## Table of ionisation energy, minimum direct gap and electron affinity for single layers

For 13 single layers, the ionisation energy, minimum direct gap and electron affinity were calculated at the HSE06 level using VASP 6.6.1. The results are collected in the following table. These calculations start from structures relaxed with rev-vdW-DF2.

| crystal | ionisation energy (eV) | minimum direct gap (eV) | electron affinity (eV) |
|---|---|---|---|
| BN | 6.640 | 6.118 | 1.002 |
| FeTe2C2N2 | 5.043 | 2.987 | 2.717 |
| GeC | 5.264 | 2.885 | 2.379 |
| As | 5.722 | 2.827 | 3.493 |
| WSe2 | 5.530 | 2.221 | 3.310 |
| Ti2Tl2AsPSe10 | 6.163 | 1.834 | 4.418 |
| In2SbCl | 4.997 | 1.715 | 3.547 |
| Sc2Ge2Se5 | 6.091 | 1.391 | 4.726 |
| Sn2AsBr | 5.431 | 1.385 | 4.448 |
| BP | 5.420 | 1.381 | 4.039 |
| BAs | 5.213 | 1.194 | 4.019 |
| SnSb2Te4 | 5.045 | 1.003 | 4.226 |
| BSb | 4.738 | 0.595 | 4.142 |

The electron affinity is largest for Sc2Ge2Se5 and smallest for BN, at 4.726 eV and 1.002 eV respectively. The minimum direct gap and the electron affinity tend to run in opposite directions: where the minimum direct gap is larger, the electron affinity is usually smaller. The trend does not hold for every pair. Ti2Tl2AsPSe10 has the larger minimum direct gap (1.834 eV against 1.194 eV), yet its electron affinity is larger than that of BAs (4.418 eV against 4.019 eV).